Here 10 point defects in crystals that contain oxygen are listed with outward shift of the neighbours and maximum shift of a host atom. These values were calculated in VASP with PBEsol.

\begin{tabular}{lrrrr}
\hline
crystal & crystal structure & defect & mean outward shift of neighbours (Å) & max. shift of a host atom (Å) \\
\hline
CoRh2O4 & spinel & Co vacancy, cell of 27 atoms & 0.16 & 0.16 \\
Zr2HfTiO8 & P-42m & O vacancy (3-fold site), cell of 23 atoms & -0.01 & 0.13 \\
Mg2ZrO4 & Imma & O vacancy (next to 2 Mg and 2 Zr), cell of 27 atoms & -0.01 & 0.12 \\
Si3GeO8 & P2/m & O vacancy (site 3 of 4), cell of 47 atoms & -0.03 & 0.07 \\
Mg3Mn2O5 & C2/m & Mn-on-Mg antisite (site 1 of 2), cell of 30 atoms & 0.05 & 0.07 \\
GaAgO2 & R-3m & Ag-on-Ga antisite, cell of 28 atoms & 0.15 & 0.15 \\
ScTaO4 & Pc & O vacancy (site 3 of 4), cell of 23 atoms & -0.01 & 0.09 \\
Si2GeSnO8 & Pmmm & Si vacancy (site 2 of 2), cell of 35 atoms & 0.17 & 0.24 \\
LiAlO2 & R-3m & Li vacancy, −0.75\% biaxial strain in the (0001) plane, cell of 27 atoms & 0.05 & 0.06 \\
Ba2SrTi3O9 & Amm2 & O vacancy (site 1 of 6), cell of 29 atoms & 0.17 & 0.25 \\
\hline
\end{tabular}

The maximum shift of a host atom ranges from 0.06 Å for the Li vacancy in LiAlO2 to 0.25 Å for the O vacancy in Ba2SrTi3O9. Crystals with a larger maximum shift of a host atom mostly have a larger outward shift of the neighbours as well. The rule has exceptions. One exception is the O vacancy in Zr2HfTiO8. Its maximum shift of a host atom of 0.13 Å exceeds the 0.07 Å of the Mn-on-Mg antisite in Mg3Mn2O5. Its outward shift of the neighbours, -0.01 Å, is nevertheless smaller than the 0.05 Å of the Mn-on-Mg antisite in Mg3Mn2O5.